Young's modulus and formation energy of crystals of space group Imm2 that contain carbon

Here we consider 14 crystals of space group Imm2 that contain carbon and report their Young's modulus and formation energy, which were calculated at the PET-OMat-S level with UPET.

| crystal | Young's modulus (GPa) | formation energy (eV/atom) |
|---|---|---|
| Hf2TiCN2 | 388 | −1.5435 |
| Hf3Nb2C2N3 | 369 | −1.2286 |
| Ti3WCN | 191 | −0.8269 |
| Ta2Nb2MoC5 | 426 | −0.4394 |
| TaNbMoC3 | 440 | −0.3536 |
| TaNbWC3 | 447 | −0.3084 |
| TaNbCrC3 | 374 | −0.2884 |
| Si7GeC6 | 336 | −0.0653 |
| HfSi2Ge2C | 84 | 0.1265 |
| Si2Ge4Sn3C | 97 | 0.1997 |
| SiGe8C | 119 | 0.2541 |
| NbSi2Ge2C | 97 | 0.2707 |
| Ge2Sn5C3 | 108 | 0.6143 |
| Ge2Pb5C3 | 66 | 1.0479 |

In terms of formation energy, the table spans from Hf2TiCN2, at −1.5435 eV/atom, up to Ge2Pb5C3, at 1.0479 eV/atom. On the whole, the formation energy is lower where the Young's modulus is higher, although the trend is not strict.

An example of an exception is provided by TaNbWC3 and Hf3Nb2C2N3. The Young's modulus is higher for TaNbWC3 (447 GPa) than for Hf3Nb2C2N3 (369 GPa), but the formation energy is higher for TaNbWC3, at −0.3084 eV/atom against −1.2286 eV/atom. For the 3 entries that contain nitrogen, the mean formation energy comes to −1.1997 eV/atom. The other entries average 0.0962 eV/atom. When one element is replaced by the next down its group of the periodic table, the formation energy does not change in one direction throughout: TaNbCrC3 −0.2884 eV/atom, TaNbMoC3 −0.3536 eV/atom, TaNbWC3 −0.3084 eV/atom.